# Results for crystals that contain boron: density, mean nearest-neighbour distance and bulk modulus

This table collects calculated density, mean nearest-neighbour distance and bulk modulus for 14 crystals that contain boron. The calculations used PBEsol and were carried out in CP2K. The mean atomic mass is computed from the formula and is not an output of the calculations.

| crystal | structure | mean atomic mass (u) | density (g/cm³) | mean nearest-neighbour distance (Å) | bulk modulus (GPa) |
|---|---|---|---|---|---|
| LiBF4 | P-43m | 16 | 2.6 | 1.51 | 40.0 |
| BSb | zinc blende | 66 | 6.0 | 2.29 | 99.0 |
| PbB2C2 | I4/mcm | 51 | 6.7 | 1.83 | 123.2 |
| CaPbB4C4 | I422 | 34 | 4.8 | 1.80 | 131.1 |
| BAs | zinc blende | 43 | 5.2 | 2.08 | 133.3 |
| BAs | wurtzite | 43 | 5.1 | 2.07 | 133.6 |
| BP | wurtzite | 21 | 3.0 | 1.96 | 166.7 |
| YB6 | Pm-3m | 22 | 3.7 | 1.82 | 173.6 |
| LaRh3B | Pm-3m | 92 | 9.9 | 2.30 | 181.4 |
| GaB2PN2 | I-4m2 | 25 | 4.3 | 1.78 | 210.0 |
| W2SiB | P-6m2 | 102 | 13.1 | 2.33 | 266.1 |
| InB3N4 | P-43m | 25 | 5.2 | 1.71 | 272.2 |
| NbB2 | P6/mmm | 38 | 6.9 | 2.00 | 300.3 |
| BN | wurtzite | 12 | 3.5 | 1.56 | 378.0 |

In this set, the density does not follow the bulk modulus in any clear way. BN shows the highest bulk modulus in the table (378.0 GPa). The lowest bulk modulus belongs to LiBF4 (40.0 GPa). The 3 crystals that contain nitrogen have a mean bulk modulus of 286.7 GPa, against 158.9 GPa for the others.